### Table of crystals of three elements with orbital moment of the most magnetic element and mean nearest-neighbour distance

We calculate orbital moment of the most magnetic element and mean nearest-neighbour distance for 9 crystals of three elements with PBEsol, running the unnamed code, and list the results below. The mean atomic mass is not a calculated result. It follows directly from the formula.

```
crystal    structure  orbital moment of the most magnetic element (μB)  mean nearest-neighbour distance (Å)  mean atomic mass (u)
BaMnF6          R-3m                                            -0.023                                 1.93                    38
SrMnF6          R-3m                                            -0.023                                 1.91                    32
FeCu3S4        P-43m                                             0.007                                 2.22                    47
Mn3ZnGe2      P6/mmm                                             0.008                                 2.46                    63
MnInPd2      Heusler                                             0.013                                 2.73                    96
Al3Fe4Ni        Cmmm                                             0.025                                 2.42                    45
Al3Fe2Ni3       Amm2                                             0.043                                 2.43                    46
Al3FeNi4        Cmmm                                             0.056                                 2.45                    46
Cr2Pd5Pt      I4/mmm                                             0.063                                 2.71                   104
```

The 4 crystals that contain manganese have a mean orbital moment of the most magnetic element of -0.006 μB. The others average 0.039 μB. The table shows the mean nearest-neighbour distance mostly following the orbital moment of the most magnetic element: higher orbital moment of the most magnetic element, larger mean nearest-neighbour distance. Not every pair follows the pattern. For Al3FeNi4 and MnInPd2, the orbital moments of the most magnetic element are 0.056 μB and 0.013 μB, so Al3FeNi4 has the higher orbital moment of the most magnetic element, yet the mean nearest-neighbour distances are 2.45 Å and 2.73 Å, and the mean nearest-neighbour distance of Al3FeNi4 is the smaller one.